Results for crystals of space group Cmm2 that contain carbon: lattice parameter c and volume per atom

This table lists the lattice parameter c and volume per atom of 12 crystals of space group Cmm2 that contain carbon, calculated with r2SCAN in VASP. The mean atomic mass isn't a calculated result. It follows directly from the formula.

| crystal | c (Å) | mean atomic mass (u) | volume per atom (Å³) |
|---|---|---|---|
| Si5C3 | 5.2479 | 22.1 | 12.3 |
| Si5GeC2 | 5.0351 | 29.6 | 15.1 |
| Si2GeC | 4.8989 | 35.2 | 15.0 |
| ZrSi3Ge2C2 | 5.6030 | 43.1 | 16.2 |
| Si5Sn2C | 5.5236 | 48.7 | 20.4 |
| HfSi3Ge2C2 | 5.5478 | 54.0 | 16.0 |
| TaSi3Ge2C2 | 5.4312 | 54.3 | 15.6 |
| Si3Ge2PbC2 | 5.3742 | 57.6 | 16.9 |
| Zr3NbGe2C2 | 6.3767 | 67.0 | 20.3 |
| Zr3TaGe2C2 | 6.3606 | 78.0 | 20.3 |
| Zr3Ge2PbC2 | 6.0127 | 81.3 | 22.3 |
| Hf3Ge2PbC2 | 5.9364 | 114.0 | 21.8 |

- Crystals with a higher mean atomic mass tend to have a larger lattice parameter c as well.
- Si3Ge2PbC2 doesn't follow this tendency: its mean atomic mass is higher than that of ZrSi3Ge2C2 (57.6 u against 43.1 u), yet its lattice parameter c is smaller (5.3742 Å against 5.6030 Å).
- At 6.3767 Å, the lattice parameter c of Zr3NbGe2C2 is the largest lattice parameter c here. The smallest lattice parameter c is that of Si2GeC, at 4.8989 Å.